# Crystals that contain antimony and their calculated density and mean nearest-neighbour distance

Calculated density and mean nearest-neighbour distance for 10 crystals that contain antimony are given in the table. The calculations used SevenNet-l3i5 as implemented in SevenNet.

```
crystal      structure  density (g/cm³)  mean nearest-neighbour distance (Å)
Al4SbAsP2           Pm              3.2                               2.4384
InAlSb2           P3m1              4.8                               2.7403
AlGa4SbAs4          Cm              4.8                               2.5058
CdSiSbAs    I2_12_12_1              5.0                               2.5390
In3SbAsP            Cm              5.2                               2.6559
GaInSbAs            P2              5.3                               2.6207
InSbTe3             Cc              5.3                               2.8452
SnSb              Pmna              6.9                               3.0374
GdSb         rock salt              7.5                               3.1351
Mn2Sb           P4/nmm              7.7                               2.6823
```

On the whole, the mean nearest-neighbour distance follows the density: where the density is higher, the mean nearest-neighbour distance is usually larger too. One departure from the trend: GaInSbAs has a higher density than InAlSb2 (5.3 g/cm³ versus 4.8 g/cm³), while its mean nearest-neighbour distance is smaller (2.6207 Å versus 2.7403 Å).